Mean nearest-neighbour distance, minimum optical phonon frequency and maximum zone-centre phonon frequency without LO shift of crystals that contain tellurium

For 12 crystals that contain tellurium, the mean nearest-neighbour distance, minimum optical phonon frequency and maximum zone-centre phonon frequency without LO shift were calculated with SevenNet-0 in SevenNet and are given in the table.

| crystal | mean nearest-neighbour distance (Å) | min. optical phonon at Γ (cm⁻¹) | max. phonon at Γ, no LO shift (cm⁻¹) |
|---|---|---|---|
| MoTeO6 (P4/mmm) | 1.912 | -247.4 | 805.3 |
| Al2TeC (R3m) | 2.133 | 84.5 | 671.9 |
| Be3CdTe2S2 (Cmm2) | 2.303 | 59.1 | 486.5 |
| NbTeS (F-43m) | 2.600 | 49.9 | 335.2 |
| Cu3TeS3Cl (R3m) | 2.330 | 45.6 | 314.0 |
| Cd6Te3SeS2 (P31m) | 2.668 | 34.6 | 230.6 |
| GeBi2Te3S (Imm2) | 2.839 | -142.7 | 193.3 |
| Zn2TeSe (P3m1) | 2.544 | 44.0 | 184.9 |
| Sc2GeTe4 (I-4m2) | 2.910 | 17.0 | 174.8 |
| HfTe (WC type) | 2.915 | 136.3 | 168.7 |
| Zn4Te3Se (Pm-3m) | 2.836 | -98.9 | 133.3 |
| CdPbTeSe (R3m) | 3.004 | 46.5 | 131.4 |

- In general, the maximum zone-centre phonon frequency without LO shift is lower where the mean nearest-neighbour distance is larger.
- Cd6Te3SeS2 and Zn2TeSe are one exception to this tendency: Cd6Te3SeS2 has the larger mean nearest-neighbour distance (2.668 Å against 2.544 Å), yet its maximum zone-centre phonon frequency without LO shift is higher (230.6 cm⁻¹ against 184.9 cm⁻¹).
- Another exception concerns Sc2GeTe4 and Zn4Te3Se. The mean nearest-neighbour distance of Sc2GeTe4 is larger (2.910 Å against 2.836 Å), but its maximum zone-centre phonon frequency without LO shift is higher (174.8 cm⁻¹ against 133.3 cm⁻¹ for Zn4Te3Se).
- The values of mean nearest-neighbour distance span from 3.004 Å for CdPbTeSe down to 1.912 Å for MoTeO6.

The phonon frequencies are tabulated with imaginary values written as negative numbers. A structure with an imaginary frequency is not stable in this form.